Crystals of space group R3m, calculated volume per atom, density of states near the Fermi level and density

For 12 crystals of space group R3m, we calculated the volume per atom, density of states near the Fermi level and density with PBEsol, using VASP 6.6.1. The results are collected in the table below.

```
crystal    volume per atom (Å³)  DOS within 0.2 eV of the Fermi level (states/eV per atom)  density (g/cm³)
Si7GeSn2                 22.867                                                        0.1            3.679
Ga4AsN3                  13.700                                                        0.1            5.997
MnInO3                   11.494                                                        0.2            6.292
Al2CuAg2                 15.307                                                        0.2            7.230
Ga3Sb2P5                 23.080                                                        0.3            4.371
AlCuO2                   11.009                                                        0.4            4.620
In3Au2Sb                 23.929                                                        0.4            9.948
HfTi3TaN5                 9.982                                                        0.4            9.534
Zn3Pt3Ge2                16.245                                                        0.4           11.840
Al4SiPb                  20.492                                                        0.4            4.635
CdRuP2                   20.310                                                        0.8            5.630
Nb4W3                    17.130                                                        1.0           12.784
```

In this table, the volume per atom and the density show no clear relation. A density in g/cm³ is 1.6605 times the mean atomic mass in u divided by the volume per atom in Å³. The largest volume per atom belongs to In3Au2Sb, at 23.929 Å³. The smallest belongs to HfTi3TaN5, at 9.982 Å³.